## Crystals with the spinel structure: band gaps

The table holds calculated band gaps of 8 crystals with the spinel structure. Method: PBEsol. Program: the unnamed code. Unlike the other values, the mean atomic mass is fixed by the formula.

```
crystal	mean atomic mass (u)	band gap (eV)
MgAl2O4	20	5.21
In2CdO4	58	0.97
ZnAl2O4	26	3.98
Zn2SnO4	45	0.44
Ni2SiO4	30	0.84
Na2MoO4	29	4.45
Cr2CuTe4	97	0.00
CdAl2O4	33	2.75
```

- MgAl2O4 has the largest band gap in the table, 5.21 eV. The smallest band gap belongs to Cr2CuTe4, with 0.00 eV.
- A higher mean atomic mass mostly goes with a smaller band gap.
- In2CdO4 and Zn2SnO4 break the trend. The mean atomic mass is higher for In2CdO4 (58 u) than for Zn2SnO4 (45 u). The band gap is larger for In2CdO4 (0.97 eV) than for Zn2SnO4 (0.44 eV).
- 3 crystals contain aluminium. Their mean band gap is 3.98 eV. For the others it is 1.34 eV.